Maximum zone-centre phonon frequency without LO shift and lattice parameter a across crystals of space group P-3m1

Below are 17 crystals of space group P-3m1. For each one, the table gives maximum zone-centre phonon frequency without LO shift and lattice parameter a. The values come from rev-vdW-DF2 calculations in CP2K.

| crystal | max. phonon at Γ, no LO shift (cm⁻¹) | a (Å) |
|---|---|---|
| Cd3Pd2 | 177.4 | 4.569 |
| CdBi4Te7 | 138.9 | 4.469 |
| GeSb4Te7 | 163.1 | 4.362 |
| Ge2Sb2Te5 | 179.8 | 4.333 |
| Au2Ge2Te5 | 145.7 | 4.229 |
| Sc2Ge2Te5 | 244.5 | 4.195 |
| Cd2Bi2Se5 | 178.5 | 4.162 |
| ZrPtSe2S2 | 322.2 | 3.666 |
| Hf3Se2S4 | 322.6 | 3.659 |
| PtSnS4 | 338.3 | 3.651 |
| Pt2SnS6 | 344.6 | 3.629 |
| Ti2SnS6 | 368.7 | 3.515 |
| Nb2SnS6 | 376.2 | 3.490 |
| Zr3C2 | 565.1 | 3.334 |
| MoSeS | 429.1 | 3.256 |
| HfTaN2 | 475.6 | 2.996 |
| TaNbN2 | 517.4 | 2.921 |

The highest maximum zone-centre phonon frequency without LO shift in the table belongs to Zr3C2. The lowest belongs to CdBi4Te7. Sort the crystals by maximum zone-centre phonon frequency without LO shift. The lattice parameter a then mostly falls along the list. So a higher maximum zone-centre phonon frequency without LO shift tends to go with a smaller lattice parameter a. Compare Cd3Pd2 with Au2Ge2Te5. Cd3Pd2 has the higher maximum zone-centre phonon frequency without LO shift: 177.4 cm⁻¹ against 145.7 cm⁻¹. Its lattice parameter a is larger, though: 4.569 Å against 4.229 Å. The mean maximum zone-centre phonon frequency without LO shift is 174.4 cm⁻¹ for the 5 crystals that contain tellurium, and 368.0 cm⁻¹ for the others.